### Table of band gap and electron affinity for films that contain oxygen

Values of band gap and electron affinity for 12 films that contain oxygen are given below. They were computed with VASP using LDA. All structures had been relaxed beforehand using PBE.

| crystal | crystal structure | film | band gap (eV) | electron affinity (eV) |
|---|---|---|---|---|
| Cu2O(111) | Pn-3m | 7.5 Å | 0.547 | 4.72 |
| NaAuO2(100) | C2/m | 8.9 Å | 0.772 | 5.07 |
| GeSnO4(010) | Cmmm | 13.3 Å | 0.786 | 6.99 |
| MgSn2O3(010) | P2_1/m | 6.0 Å | 1.423 | 3.44 |
| GeO2(110) | rutile | 6.3 Å | 1.667 | 6.70 |
| ZnSnO3(0001) | R-3 | 4.8 Å | 2.329 | 4.80 |
| AlGaO3(100) | C2/m | 17.9 Å | 2.999 | 4.43 |
| LiGeBO4(100) | I-4 | 9.1 Å | 3.213 | 4.29 |
| SiO2(001) | P4_12_12 | 7.1 Å | 3.424 | 4.96 |
| ScAlO3(11-20) | R3c | 10.2 Å | 3.789 | 3.25 |
| LaNbO4(001) | I4_1/a | 14.7 Å | 3.824 | 3.41 |
| Al2O3(100) | C2/m | 5.8 Å | 4.055 | 3.27 |

Band gap and electron affinity tend to move in opposite directions across the table. SiO2(001) departs from the tendency relative to MgSn2O3(010): band gap 3.424 eV against 1.423 eV, electron affinity 4.96 eV against 3.44 eV. Its electron affinity is thus larger although its band gap is larger. Electron affinity ranges from 3.25 eV for ScAlO3(11-20) to 6.99 eV for GeSnO4(010). Band gap is almost equal for NaAuO2(100) (0.772 eV) and GeSnO4(010) (0.786 eV), whereas electron affinity is 5.07 eV and 6.99 eV respectively.